## Elastic constant C33, elastic constant C11, shear modulus and minimum optical phonon frequency of crystals of space group P4/mmm

For 9 crystals of space group P4/mmm, the elastic constant C33, elastic constant C11, shear modulus and minimum optical phonon frequency were calculated with MACE-MPA-0 using MACE, and the results are given below.

```json
[
  {"crystal": "TiCdSeO2", "C33 (GPa)": 95.20, "C11 (GPa)": 326, "shear modulus (GPa)": 49.3, "min. optical phonon at Γ (cm⁻¹)": -238.4},
  {"crystal": "Mg5ZnSe6", "C33 (GPa)": 109.61, "C11 (GPa)": 121, "shear modulus (GPa)": 40.9, "min. optical phonon at Γ (cm⁻¹)": -30.0},
  {"crystal": "Mg4As2Se", "C33 (GPa)": 117.34, "C11 (GPa)": 92, "shear modulus (GPa)": 24.1, "min. optical phonon at Γ (cm⁻¹)": 32.5},
  {"crystal": "LiFePt2", "C33 (GPa)": 176.01, "C11 (GPa)": 240, "shear modulus (GPa)": 62.5, "min. optical phonon at Γ (cm⁻¹)": 103.5},
  {"crystal": "Sr2GaSbO6", "C33 (GPa)": 203.17, "C11 (GPa)": 282, "shear modulus (GPa)": 86.0, "min. optical phonon at Γ (cm⁻¹)": 81.2},
  {"crystal": "Co6PbSb", "C33 (GPa)": 205.50, "C11 (GPa)": 205, "shear modulus (GPa)": 55.4, "min. optical phonon at Γ (cm⁻¹)": 50.1},
  {"crystal": "Mn6GaInC2", "C33 (GPa)": 275.73, "C11 (GPa)": 278, "shear modulus (GPa)": 88.7, "min. optical phonon at Γ (cm⁻¹)": 105.8},
  {"crystal": "FeGe2", "C33 (GPa)": 289.20, "C11 (GPa)": 196, "shear modulus (GPa)": 63.7, "min. optical phonon at Γ (cm⁻¹)": 111.5},
  {"crystal": "NbCo2Ir", "C33 (GPa)": 347.91, "C11 (GPa)": 435, "shear modulus (GPa)": 125.6, "min. optical phonon at Γ (cm⁻¹)": 120.0}
]
```

- Of all entries, NbCo2Ir has the highest elastic constant C11 (435 GPa) and Mg4As2Se the lowest (92 GPa).
- Where the elastic constant C11 is higher, the shear modulus is mostly higher too.
- Compare TiCdSeO2 and FeGe2: the elastic constant C11 is 326 GPa for TiCdSeO2 and 196 GPa for FeGe2, while the shear modulus is 49.3 GPa and 63.7 GPa. So the crystal with the higher elastic constant C11 here has the lower shear modulus.
- The 3 crystals that contain selenium have a mean elastic constant C11 of 180 GPa, the others one of 273 GPa.

Any negative value in the phonon column represents an imaginary frequency. Such a value means that this form of the structure is not stable. Not all crystals listed here are known to be makeable, and calculations of this kind cannot show it. Some exist only on paper.